Crystals that contain bismuth: calculated band gaps

Calculated with HSE06 in the unnamed code, the band gaps of 9 crystals that contain bismuth are collected in the table below. Structures used here had been relaxed beforehand with PBE. Mean atomic mass in the table comes from the chemical formula, not from the calculations.

\begin{tabular}{lrrr}
\hline
crystal & structure & mean atomic mass (u) & band gap (eV) \\
\hline
TaNb3Bi2As2 & Cm & 128.4 & 0.0 \\
MnSnBi2O6 & Cm & 68.8 & 0.0 \\
LiNb2BiO6 & P4/mmm & 49.8 & 0.0 \\
Al2GaBiSb4 & P-4m2 & 102.5 & 0.5 \\
V3Bi3N8 & Pm & 63.7 & 1.0 \\
Mg4Bi2O9 & P-3c1 & 43.9 & 2.6 \\
ScAlBi2O6 & R3 & 58.6 & 2.7 \\
ScBiO3 & R32 & 60.4 & 3.1 \\
CsBiO2 & C2/c & 93.5 & 3.4 \\
\hline
\end{tabular}

For the 6 entries that contain oxygen, the mean band gap comes to 2.0 eV. For the rest it is 0.5 eV. In this set, knowing the mean atomic mass of a crystal says little about its band gap.